Calculations with PBE+D3 in VASP provide the band gap, density and lattice parameter a of 7 crystals with the fluorite structure, which are set out in the table below. Unlike the other columns, the mean atomic mass is not calculated but simply follows from the formula of each crystal.

| crystal | band gap (eV) | mean atomic mass (u) | density (g/cm³) | a (Å) |
|---|---|---|---|---|
| MgF2 | 6.29 | 20.8 | 3.39 | 4.96 |
| SbO2 | 0.00 | 51.3 | 6.96 | 5.28 |
| CdF2 | 2.92 | 50.1 | 6.12 | 5.46 |
| CaF2 | 7.19 | 26.0 | 3.14 | 5.49 |
| SrF2 | 6.82 | 41.9 | 4.20 | 5.83 |
| BeCl2 | 1.93 | 26.6 | 2.51 | 5.96 |
| SrCl2 | 5.31 | 52.8 | 3.08 | 6.99 |

The largest lattice parameter a in the table is found for SrCl2, namely 6.99 Å, and the smallest for MgF2, namely 4.96 Å. The density and the lattice parameter a tend to run in opposite directions here: a higher density usually goes together with a smaller lattice parameter a. CdF2 runs against this tendency: its density of 6.12 g/cm³ is higher than that of MgF2 (3.39 g/cm³), yet its lattice parameter a, 5.46 Å, is larger than the 4.96 Å found for MgF2.